To get a feel for how such data can be read, we start from a table of 8 crystals of space group P-6m2. Their longitudinal speed of sound, elastic constant C44 and Debye temperature were calculated with PBEsol in the unnamed plane-wave code. The mean atomic mass in the table is not a result of the calculations. It follows directly from the chemical formula.

| crystal | longitudinal speed of sound (km/s) | C44 (GPa) | elastic Debye temperature (K) | mean atomic mass (u) |
|---|---|---|---|---|
| Zr2Mo3N5 | 7.976 | 123.8 | 669 | 54 |
| HfVN2 | 6.812 | 126.1 | 585 | 64 |
| Zr3MoN4 | 7.422 | 96.4 | 566 | 53 |
| Ta2WN3 | 6.486 | 180.6 | 556 | 98 |
| TaVC2 | 6.716 | 71.0 | 535 | 64 |
| Ir3Ru3W2 | 6.022 | 202.7 | 479 | 156 |
| Y2GaInO6 | 6.561 | 79.8 | 472 | 46 |
| Cu3Ag3Sn2 | 4.043 | 43.9 | 252 | 94 |

As a rule of thumb for this table, a higher Debye temperature mostly comes with a higher longitudinal speed of sound, even if not every pair of crystals follows it. An exception can be found in HfVN2 and Zr3MoN4. With 585 K, HfVN2 has a higher Debye temperature than Zr3MoN4 with 566 K, yet its longitudinal speed of sound (6.812 km/s) is lower than the longitudinal speed of sound of Zr3MoN4 (7.422 km/s). If we sort the table by longitudinal speed of sound, Zr2Mo3N5 comes out on top with 7.976 km/s, and Cu3Ag3Sn2 sits at the bottom with 4.043 km/s. Averaged over the 4 crystals that contain nitrogen, the longitudinal speed of sound is 7.174 km/s. For all the other crystals, the average is 5.835 km/s.